Crystals that contain indium and their calculated band gaps

In a series of VASP calculations with r2SCAN+rVV10, the band gaps were determined for 14 crystals that contain indium, and the table summarizes the outcome. Unlike the other columns, the mean atomic mass was not calculated but derived from the formula of each crystal.

| crystal | structure | band gap (eV) | mean atomic mass (u) |
|---|---|---|---|
| NaInS2 | R-3m | 2.29 | 50.48 |
| Al4In4Se5S3 | Pm | 1.44 | 66.14 |
| InBAsN | Amm2 | 1.23 | 53.64 |
| GaInP2 | P3m1 | 1.04 | 61.62 |
| InB2PN2 | Amm2 | 0.87 | 32.57 |
| In4TeSe2S | P3m1 | 0.73 | 97.11 |
| Ga2In2AsP3 | Pm | 0.67 | 67.12 |
| GaIn2N3 | Cmcm | 0.51 | 56.90 |
| GaInTe2 | R3m | 0.50 | 109.94 |
| InBN2 | Pmm2 | 0.47 | 38.41 |
| InBP2 | P-4m2 | 0.42 | 46.89 |
| In4GeC2 | R3m | 0.00 | 79.42 |
| Ga3InGeTe7 | P3m1 | 0.00 | 107.48 |
| GaInO2 | P4mm | 0.00 | 54.14 |

For InBAsN the mean atomic mass is 53.64 u and for GaInO2 it is 54.14 u, so the two hardly differ, yet the band gap amounts to 1.23 eV in the first case and 0.00 eV in the second. In the present set, the band gap varies without any clear dependence on the mean atomic mass. The 3 crystals that contain sulfur have a mean band gap of 1.49 eV, while the remaining crystals average 0.52 eV.